For 13 sheets that contain tin, the table gives effective electron mass, band gap, effective hole mass and energy above the bulk. Everything in it was computed with rev-vdW-DF2 in VASP.

| crystal | form | electron mass (mₑ) | band gap (eV) | hole mass (mₑ) | energy above the bulk (J/m²) |
|---|---|---|---|---|---|
| SnPbTe2 | 3 layers | 0.10 | 0.342 | 0.12 | 0.5 |
| HgSnSe2 | single layer | 0.13 | 0.360 | 0.14 | 0.3 |
| Ge2Sn2TeSe3 | 2 layers | 0.24 | 0.432 | 0.17 | 0.5 |
| GeSn2Se3S3 | single layer | 0.34 | 0.503 | 0.65 | 0.3 |
| GeSnSb4Te8 | single layer | 0.10 | 0.550 | 0.37 | 0.4 |
| SnSe2 | 2 layers | 0.31 | 0.573 | 0.33 | 0.3 |
| Hf2SnS6 | 2 layers | 0.47 | 0.924 | 0.41 | 0.3 |
| Sn4SeS3 | single layer | 0.20 | 0.958 | 0.25 | 0.5 |
| Ge3SnSe4 | single layer | 0.18 | 1.067 | 0.20 | 0.4 |
| SnS2 | single layer | 0.38 | 1.485 | 0.47 | 0.3 |
| CdSnI3Br | 2 layers | 0.41 | 1.650 | 0.83 | 0.2 |
| MgSnP2S6 | single layer | 0.71 | 1.925 | 0.82 | 0.3 |
| ZrSnF6 | 2 layers | 0.92 | 4.127 | 2.30 | 0.5 |

Broadly, the crystals with a larger effective hole mass are the ones with a larger band gap, though there are exceptions. GeSn2Se3S3 and Ge3SnSe4 go against it. The effective hole mass of GeSn2Se3S3 is larger than that of Ge3SnSe4 (0.65 mₑ and 0.20 mₑ), but the band gap of GeSn2Se3S3 is smaller: 0.503 eV compared with 1.067 eV.

At the top end for band gap is ZrSnF6 with 4.127 eV. At the bottom is SnPbTe2 with 0.342 eV. For the 6 crystals that contain selenium, the mean band gap is 0.649 eV. For all the others it is 1.572 eV.